# Films with (110) faces: work function and density of states near the Fermi level

The table lists the work function and density of states near the Fermi level of 8 films with (110) faces. All values were calculated with r2SCAN+rVV10 in VASP 6.6.1. Before these calculations, all structures had been relaxed with PBEsol.

```
crystal            crystal structure                     film  work function (eV)  DOS within 0.2 eV of the Fermi level (states/eV per atom)
AlGaAu(110)                        –  11 Å, Al at the surface               4.695                                                       0.29
TaC(110)                   rock salt                   15.7 Å               4.137                                                       0.32
MgScAg2(110)                       –  10 Å, Mg at the surface               3.857                                                       0.53
La5Al3In2Ge5(110)                  –   8 Å, In at the surface               3.721                                                       0.48
Al5Ni2(110)                     C2/m                   10.6 Å               4.189                                                       0.42
Al4CuPt(110)                    Cmme                    8.9 Å               4.590                                                       0.38
ZrTiSi2Ge2(110)                 F222                    4.3 Å               4.354                                                       0.45
ReMoTe2S2(110)                  Imm2                   15.0 Å               4.819                                                       0.29
```

ReMoTe2S2(110) has the largest work function in the table, 4.819 eV. La5Al3In2Ge5(110) has the smallest work function, 3.721 eV. Crystals with a larger work function mostly have a lower density of states near the Fermi level. There are exceptions. ZrTiSi2Ge2(110) is an exception. Its work function is larger than that of TaC(110) (4.354 eV against 4.137 eV). Yet its density of states near the Fermi level is higher: 0.45 states/eV per atom against 0.32 states/eV per atom.